For 6 films with (100) faces, the minimum direct gap and ionisation energy given below were calculated at the PBEsol level using PySCF 2.15.1. The geometries were not optimised in these runs but taken from relaxations performed with PBE.

```json
[
  {"crystal": "In6BiSb2AsP2(100)", "crystal structure": "–", "film": "9 Å, Bi at the surface", "minimum direct gap (eV)": 0.19, "ionisation energy (eV)": 4.250},
  {"crystal": "In3SbAsP(100)", "crystal structure": "–", "film": "9 Å, As at the surface", "minimum direct gap (eV)": 0.52, "ionisation energy (eV)": 4.722},
  {"crystal": "AlGa2SbP2(100)", "crystal structure": "I-4m2", "film": "4.1 Å", "minimum direct gap (eV)": 0.89, "ionisation energy (eV)": 4.840},
  {"crystal": "Al3SbAs2(100)", "crystal structure": "I-4m2", "film": "8.3 Å", "minimum direct gap (eV)": 1.18, "ionisation energy (eV)": 4.877},
  {"crystal": "In2AsP(100)", "crystal structure": "Pmn2_1", "film": "4.3 Å", "minimum direct gap (eV)": 1.74, "ionisation energy (eV)": 5.248},
  {"crystal": "BaBrCl(100)", "crystal structure": "P4/nmm", "film": "4.9 Å", "minimum direct gap (eV)": 5.18, "ionisation energy (eV)": 7.646}
]
```

Ordering the entries by minimum direct gap reproduces their order by ionisation energy exactly.